**Sheets that contain tellurium: electron affinity, ionisation energy and minimum direct gap**

The table lists electron affinity, ionisation energy and minimum direct gap for 13 sheets that contain tellurium, calculated with r2SCAN in VASP. The structures used here are PBE+D3(BJ) relaxations.

```
crystal                      form  electron affinity (eV)  ionisation energy (eV)  minimum direct gap (eV)
Sc2Te3                   3 layers                   4.918                    5.48                    1.272
Sb4Te5Se                 2 layers                   4.268                    4.79                    0.520
Bi2Te2Se     parallel, Te over Bi                   4.425                    5.30                    0.897
PtTe2     turned 180°, Te over Te                   4.297                    4.74                    0.731
WMoTeSe3                 2 layers                   3.639                    4.64                    1.316
InTe                     2 layers                   4.053                    5.28                    1.453
Ga4TeSe3                 2 layers                   4.114                    5.68                    1.630
Bi2Te3               single layer                   4.197                    5.57                    1.525
TeO2                 single layer                   3.317                    6.23                    2.950
Sb2Te3    turned 180°, Te over Te                   4.084                    4.85                    0.854
Bi2TeSe2             single layer                   4.651                    6.18                    1.712
CdMoTeO6                 2 layers                   4.993                    8.39                    3.458
MoTeSe                   4 layers                   4.525                    5.03                    1.391
```

The ionisation energy and the minimum direct gap tend to rise together: a higher ionisation energy mostly comes with a larger minimum direct gap. The trend fails for Sb2Te3 against WMoTeSe3. Ionisation energy: 4.85 eV and 4.64 eV. Minimum direct gap: 0.854 eV and 1.316 eV. So Sb2Te3 has the higher ionisation energy, yet its minimum direct gap is smaller. Sc2Te3 and InTe likewise go against the tendency. The ionisation energy of Sc2Te3 is higher (5.48 eV against 5.28 eV), and still its minimum direct gap is smaller (1.272 eV against 1.453 eV).